The table below gives the longitudinal speed of sound, Young's modulus and elastic constant C44 of 20 crystals that contain tin, as calculated with PET-MAD-S 1.6 in UPET.

| crystal | longitudinal speed of sound (km/s) | Young's modulus (GPa) | C44 (GPa) |
|---|---|---|---|
| Sn2SN (P4/mmm) | 4.487 | 97.13 | 28.0 |
| Th2Sn (I4/mcm) | 3.046 | 68.33 | 41.5 |
| Sn4SeS7 (R3m) | 4.296 | 69.22 | 25.2 |
| KSn2AsBr2 (P-6m2) | 3.345 | 39.44 | 20.5 |
| SrSnO3 (cubic perovskite) | 6.857 | 252.41 | 90.8 |
| GeSn4C3 (P-43m) | 5.130 | 132.54 | 66.6 |
| LaSn3 (Cu3Au type) | 3.156 | 54.06 | 24.9 |
| Si3SnC4 (P-43m) | 9.462 | 369.14 | 203.3 |
| SnO2 (rutile) | 6.943 | 254.12 | 98.7 |
| SnPbC2 (P3m1) | 4.738 | 172.31 | 60.6 |
| SnP (rock salt) | 4.667 | 102.67 | 31.5 |
| SnPb4Se5 (I4/mmm) | 3.197 | 58.93 | 12.8 |
| CuAuPdSn2 (P3m1) | 3.360 | 53.21 | 15.2 |
| AgAuPd6Sn4 (P-3m1) | 3.624 | 65.57 | 18.6 |
| Ge8Sn4Te8Se3S (P3m1) | 3.102 | 49.46 | 28.7 |
| SnPb3SeS3 (Pm-3m) | 3.571 | 68.54 | 15.8 |
| In2SnF6 (Fm-3m) | 2.749 | 21.31 | 7.6 |
| Be2SiSnSb4 (I-4) | 4.455 | 86.80 | 44.2 |
| GeSn4Te5 (R-3m) | 3.323 | 57.42 | 37.9 |
| Ge9Sn (R3m) | 4.350 | 81.71 | 29.7 |

- Of all crystals listed, Si3SnC4 has the highest Young's modulus, at 369.14 GPa, and In2SnF6 the lowest, at 21.31 GPa.
- The Young's modulus and the longitudinal speed of sound broadly rise together: the crystals with a higher Young's modulus mostly have a higher longitudinal speed of sound.
- An exception is seen with Th2Sn and KSn2AsBr2: Th2Sn has the higher Young's modulus (68.33 GPa against 39.44 GPa), yet its longitudinal speed of sound (3.046 km/s) is lower than that of KSn2AsBr2 (3.345 km/s).
- Likewise, SnPb4Se5 does not follow the tendency when set beside CuAuPdSn2. At 58.93 GPa, its Young's modulus is higher than the 53.21 GPa of CuAuPdSn2, while its longitudinal speed of sound (3.197 km/s) is lower than that of CuAuPdSn2 (3.360 km/s).